The substitution energy, change in volume per atom and distance to the site's neighbours of 8 point defects in crystals that contain oxygen are tabulated below. I obtained them from calculations with r2SCAN, carried out in VASP.

| crystal | crystal structure | defect | substitution energy (eV) | change in volume (%) | mean distance to neighbours (Å) |
|---|---|---|---|---|---|
| Cd2GeSn2O8 | C2/m | Cr-doped, cell of 26 atoms | -0.8 | -2.9 | 1.9499 |
| LiIO3 | P6_3 | W-doped, cell of 30 atoms | -4.0 | -1.7 | 1.7985 |
| PaSO | half-Heusler | N-doped, cell of 24 atoms | -3.3 | -1.7 | 2.2447 |
| Na3ClO | Pm-3m | Li-doped, cell of 40 atoms | -0.5 | -1.1 | 1.9162 |
| Ag2O | Pn-3m | N-doped, cell of 24 atoms | 3.1 | -0.9 | 2.0006 |
| Ba2CaWO6 | I4/m | K-doped, cell of 30 atoms | 4.7 | 0.2 | 3.0242 |
| Sr3AlO | Pm-3m | Cl-doped, cell of 40 atoms | 2.4 | 3.8 | 2.8466 |
| BPO4 | I-4 | V-doped, cell of 30 atoms | 0.3 | 4.7 | 1.7059 |

The data show a positive link between substitution energy and change in volume per atom, although some crystals may not follow it. I find that N-doped Ag2O and V-doped BPO4 break the tendency. N-doped Ag2O has the higher substitution energy (3.1 eV to 0.3 eV), while its change in volume per atom, -0.9 %, is smaller than that of V-doped BPO4, 4.7 %. For the defects, which are neutral, the energies assume exchange of atoms with the pure elements.